For 16 crystals of space group R-3m, the table gives elastic constant C44, bulk modulus and longitudinal speed of sound as calculated with PET-OMat-S in UPET.

```
crystal    C44 (GPa)  bulk modulus (GPa)  longitudinal speed of sound (km/s)
NaLi6Sc            5               15.34                                4.50
YTlSe2            24               39.58                                3.33
Ge3SnTe4          43               41.47                                3.53
Al4Te3            32               44.40                                4.08
Cu4GeTe5          36               66.47                                3.64
Sc2Fe17C3         58              127.56                                5.62
PdPtSi4           20              138.89                                4.92
SrZrN2            91              145.19                                6.96
Hf2SiC            67              159.94                                4.87
NiIr3Si8          40              167.84                                5.21
FeCoNi2           77              171.48                                5.72
MgGeN2           116              189.00                                8.38
CoNi3             82              197.50                                6.01
ZrNb6N7          155              261.52                                6.95
ZrTaC2           207              262.67                                7.06
TiNb3N4          155              274.54                                7.38
```

On the whole, the crystals with a higher bulk modulus are also those with a higher elastic constant C44, with some exceptions. PdPtSi4 runs against this: its bulk modulus is higher than that of Ge3SnTe4 (138.89 GPa against 41.47 GPa), yet its elastic constant C44, 20 GPa, is lower than the 43 GPa of Ge3SnTe4. Comparing NiIr3Si8 with Sc2Fe17C3 gives a further exception: the bulk modulus is higher for NiIr3Si8 (167.84 GPa) than for Sc2Fe17C3 (127.56 GPa), but the elastic constant C44 is lower for NiIr3Si8 (40 GPa) than for Sc2Fe17C3 (58 GPa). The 3 crystals that contain zirconium have a mean elastic constant C44 of 151 GPa, the others one of 58 GPa. At the top of the range, ZrTaC2 reaches an elastic constant C44 of 207 GPa. At the bottom stands NaLi6Sc with 5 GPa.